The longitudinal speed of sound, shear modulus and elastic constant C44 below were calculated for 16 crystals of three elements with LDA, using the unnamed code.

| crystal | longitudinal speed of sound (km/s) | shear modulus (GPa) | C44 (GPa) |
|---|---|---|---|
| Ta2VN3 (R32) | 7.5 | 257.24 | 264.61 |
| Ta2NbN3 (R32) | 7.4 | 255.94 | 259.79 |
| Mn2FeNi (P4/mmm) | 7.7 | 182.15 | 238.73 |
| MnGaCo2 (Heusler) | 6.3 | 98.84 | 166.88 |
| FeNiPt2 (P4/mmm) | 5.0 | 112.38 | 138.50 |
| AlInO3 (cubic perovskite) | 7.2 | 94.73 | 103.98 |
| LiNiCu2 (P4/mmm) | 5.3 | 52.86 | 102.17 |
| NaCoO2 (R-3m) | 7.6 | 101.76 | 86.38 |
| HfPbO3 (cubic perovskite) | 5.5 | 94.67 | 72.47 |
| Zn5CdO6 (P3m1) | 5.6 | 35.20 | 27.37 |
| Li2BrCl (R-3m) | 4.7 | 23.99 | 23.61 |
| Na2BrCl (R-3m) | 4.1 | 15.86 | 20.63 |
| Ag2BrCl (R-3m) | 3.5 | 10.62 | 16.89 |
| Cu2BrCl (R-3m) | 4.1 | 15.33 | 15.31 |
| BiPS4 (I-4) | 3.3 | 9.06 | 12.27 |
| Cs3TaO8 (I-42m) | 3.2 | 14.20 | 8.95 |

A higher elastic constant C44 tends to go with a higher shear modulus. AlInO3 goes against this: its elastic constant C44 is higher than that of NaCoO2 (103.98 GPa against 86.38 GPa), yet its shear modulus is lower (94.73 GPa against 101.76 GPa).

Ta2VN3 has the highest shear modulus in the table, 257.24 GPa, and BiPS4 the lowest shear modulus, 9.06 GPa. The 3 crystals that contain tantalum have a mean shear modulus of 175.79 GPa, the others one of 65.19 GPa.